Films that contain silicon: surface energy and density of states near the Fermi level

We look at 11 films that contain silicon. The table gives their surface energy and density of states near the Fermi level. The values were calculated in VASP 6.6.1 with PBE.

```
crystal,crystal structure,film,surface energy (J/m²),DOS within 0.2 eV of the Fermi level (states/eV per atom)
TiMoSi2(100),Pmn2_1,7.9 Å,1.917,0.73
WMoSi2Ge2(100),Cmmm,4.7 Å,1.742,0.72
CoNiMoSi6(100),I4mm,3.6 Å,1.417,0.61
NbW2Si6(100),C2/m,4.0 Å,1.996,0.94
Ti3Co2NiSi3(110),Amm2,3.5 Å,2.317,0.84
WSiGe(010),Cmcm,12.1 Å,1.807,0.53
NiPdSiGe(010),Pmn2_1,5.7 Å,1.222,0.57
Si3Ge2C(100),Imm2,5.5 Å,1.068,0.40
TiVSi4(010),P2_1/m,7.1 Å,1.475,0.55
Ti2SiGe3(100),C2,8.7 Å,1.366,0.56
CoNiSiGe(010),Pmn2_1,5.3 Å,1.933,1.04
```

There is a trend. A higher surface energy tends to go with a higher density of states near the Fermi level. Not every pair follows the trend. Take WSiGe(010) and CoNiMoSi6(100), with a surface energy of 1.807 J/m² and 1.417 J/m². The density of states near the Fermi level values are 0.53 states/eV per atom and 0.61 states/eV per atom. So the density of states near the Fermi level of WSiGe(010) is lower, against the trend. TiMoSi2(100) and CoNiSiGe(010) have nearly the same surface energy, 1.917 J/m² and 1.933 J/m². Their density of states near the Fermi level differs clearly: 0.73 states/eV per atom against 1.04 states/eV per atom. Ti3Co2NiSi3(110) has the highest surface energy in the table, 2.317 J/m². The lowest surface energy belongs to Si3Ge2C(100), with 1.068 J/m².